Crystals of two elements, with density and mean nearest-neighbour distance

Listed: density and mean nearest-neighbour distance of 9 crystals of two elements, computed with EAM in LAMMPS. Mean atomic masses are taken from the formulas, not from the calculations.

```
crystal,mean atomic mass (u),density (g/cm³),mean nearest-neighbour distance (Å)
CoAg3 (Cmmm),95.64,9.937,2.663
NiCu5 (P-3m1),62.74,8.928,2.534
Co3Pd (Cu3Au type),70.80,9.584,2.589
AgW3 (R-3m),164.85,16.485,2.751
CuPt3 (P-6m2),162.20,19.231,2.628
Al5Co2 (P6_3/mmc),36.11,4.460,2.381
NiCu3 (R-3m),62.33,8.926,2.528
Cu3Pb (R-3m),99.46,10.900,2.604
NiCu2 (C2/m),61.93,8.921,2.519
```

The highest density is found for CuPt3 (19.231 g/cm³), the lowest for Al5Co2 (4.460 g/cm³). A higher density mostly goes with a higher mean atomic mass here. Compare CuPt3 (density 19.231 g/cm³, mean atomic mass 162.20 u) with AgW3 (density 16.485 g/cm³, mean atomic mass 164.85 u). CuPt3 has the higher density, yet the lower mean atomic mass. The lower density of AgW3 despite its heavier atoms is due to the volume per atom, 16.60 Å³ against 14.01 Å³ for CuPt3. Since density is mean atomic mass over volume per atom, the extra volume accounts for the difference. Averaged over the 3 crystals that contain cobalt, the density is 7.994 g/cm³. Over the remaining crystals it is 12.232 g/cm³.